Computed density of states at the Fermi level, surface energy and work function of selected films with (110) faces

Table contents: density of states at the Fermi level, surface energy and work function of 7 films with (110) faces, from PBE calculations performed with the unnamed code.

```
crystal        crystal structure    film  DOS at the Fermi level (states/eV per atom)  surface energy (J/m²)  work function (eV)
Co(110)                      fcc   5.0 Å                                         1.16                    2.5               4.410
Mn2AlGa(110)                Pmmm   8.7 Å                                         0.83                    1.5               4.563
MgTiTlAg(110)              F-43m  12.0 Å                                         0.80                    0.8               4.111
WSiGe(110)                  I4mm  11.6 Å                                         0.70                    1.9               4.332
FeCo(110)              CsCl type  16.1 Å                                         0.60                    2.3               4.842
In3AsP2(110)                P4mm  11.3 Å                                         0.43                    0.3               4.235
LaB5C(110)                  P4mm   8.8 Å                                         0.14                    2.0               4.659
```

The highest density of states at the Fermi level is found for Co(110), the lowest density of states at the Fermi level for LaB5C(110). Within this table, density of states at the Fermi level does not follow work function in any evident way.